### Computed density of states near the Fermi level and maximum atomic spin moment in crystals of two elements

For 10 crystals of two elements, the density of states near the Fermi level and maximum atomic spin moment were calculated with PBE, using Quantum ESPRESSO 7.5. The values are collected below. Structural relaxation was done first, with PBEsol, and the calculations here were run on the resulting structures. Unlike the other columns, the mean atomic mass comes from the formula, not from the calculations.

```
crystal             DOS within 0.2 eV of the Fermi level (states/eV per atom)  max. spin moment of an atom (μB)  mean atomic mass (u)
Ti3Ga (Fm-3m)                                                             1.1                              0.95                  53.3
FeCo (R-3m)                                                               1.1                              2.45                  57.4
FeCo2 (CdI2 type)                                                         1.0                              2.40                  57.9
MnAs (NiAs type)                                                          0.7                              2.59                  64.9
Mn3Pd (Cu3Au type)                                                        1.2                              0.50                  67.8
NbFe (Cmmm)                                                               0.8                              1.84                  74.4
FeRh (CsCl type)                                                          0.9                              3.21                  79.4
CoRu (Cmmm)                                                               1.5                              1.75                  80.0
CrSb (NiAs type)                                                          0.6                              2.64                  86.9
CoIr (P-3m1)                                                              1.0                              1.64                 125.6
```

The largest maximum atomic spin moment in the set belongs to FeRh at 3.21 μB, the smallest to Mn3Pd at 0.50 μB. On the whole, the density of states near the Fermi level falls as the maximum atomic spin moment rises: where the maximum atomic spin moment is larger, the density of states near the Fermi level tends to be lower.

One case against the tendency: FeCo has a maximum atomic spin moment of 2.45 μB and NbFe one of 1.84 μB, but the density of states near the Fermi level of FeCo (1.1 states/eV per atom) is higher than that of NbFe (0.8 states/eV per atom). The mean maximum atomic spin moment is 2.48 μB for the 4 crystals that contain iron and 1.68 μB for those that do not.